The following table gathers 11 crystals of space group I-42m that contain tellurium, together with their effective electron mass and transverse speed of sound as calculated at the PBEsol level in the unnamed plane-wave code.

<table>
<tr><th>crystal</th><th>electron mass (mₑ)</th><th>transverse speed of sound (km/s)</th></tr>
<tr><td>Al4GeSb2Te</td><td>0.2</td><td>2.644</td></tr>
<tr><td>NaMg2AlTe4</td><td>0.2</td><td>1.523</td></tr>
<tr><td>Mg2AlAgTe4</td><td>0.1</td><td>1.732</td></tr>
<tr><td>Mg2AlCuTe4</td><td>0.1</td><td>1.895</td></tr>
<tr><td>Mg2GaAgTe4</td><td>0.1</td><td>1.685</td></tr>
<tr><td>Mg2AlAuTe4</td><td>0.1</td><td>1.664</td></tr>
<tr><td>Mg2ZnHgTe4</td><td>0.1</td><td>1.639</td></tr>
<tr><td>Al2CuAgTe4</td><td>0.1</td><td>1.949</td></tr>
<tr><td>Zn2AlCuTe4</td><td>0.1</td><td>2.119</td></tr>
<tr><td>Zn2AlAgTe4</td><td>0.1</td><td>1.930</td></tr>
<tr><td>Zn2AlAuTe4</td><td>0.1</td><td>1.878</td></tr>
</table>

Knowing the effective electron mass of a crystal here tells you little about its transverse speed of sound, since the two show no clear connection. A mean transverse speed of sound of 1.690 km/s is found for the 6 crystals that contain magnesium, against 2.104 km/s for all the others. Of all the crystals here, Al4GeSb2Te has the highest transverse speed of sound (2.644 km/s), while NaMg2AlTe4 has the lowest (1.523 km/s).